### Effective electron mass, effective hole mass, minimum direct gap and volume per atom for crystals of space group Cm

Below are effective electron mass, effective hole mass, minimum direct gap and volume per atom of 12 crystals of space group Cm, all computed with r2SCAN in VASP 6.6.1.

| crystal | electron mass (mₑ) | hole mass (mₑ) | minimum direct gap (eV) | volume per atom (Å³) |
|---|---|---|---|---|
| Ba4Y2ScSbSe10 | 0.50 | 2.4 | 1.492 | 30.33 |
| LaYSc2O6 | 1.37 | 2.3 | 3.918 | 13.32 |
| ScAl2InSe6 | 0.26 | 1.1 | 1.476 | 24.30 |
| Ga2Se2S | 0.20 | 0.8 | 1.184 | 24.05 |
| Al2InBN4 | 0.29 | 0.8 | 2.537 | 10.52 |
| MgCd2HgS4 | 0.17 | 0.5 | 1.519 | 24.89 |
| NaGaHg2Se3S | 0.10 | 0.3 | 0.733 | 27.16 |
| Ge4Sn3Te6Se | 0.23 | 0.3 | 0.453 | 29.51 |
| Cd3Te2S | 0.10 | 0.2 | 0.709 | 31.73 |
| AlGa5As6 | 0.08 | 0.2 | 1.068 | 22.77 |
| Ga5As4P | 0.07 | 0.1 | 1.189 | 22.22 |
| AlIn4Sb5 | 0.03 | 0.1 | 0.386 | 33.99 |

The volume per atom is largest for AlIn4Sb5, at 33.99 Å³, and smallest for Al2InBN4, at 10.52 Å³. Crystals with a larger minimum direct gap mostly have a smaller volume per atom. Against this tendency, the minimum direct gap of Ba4Y2ScSbSe10 exceeds that of AlGa5As6 (1.492 eV against 1.068 eV), while its volume per atom is larger: 30.33 Å³ against 22.77 Å³.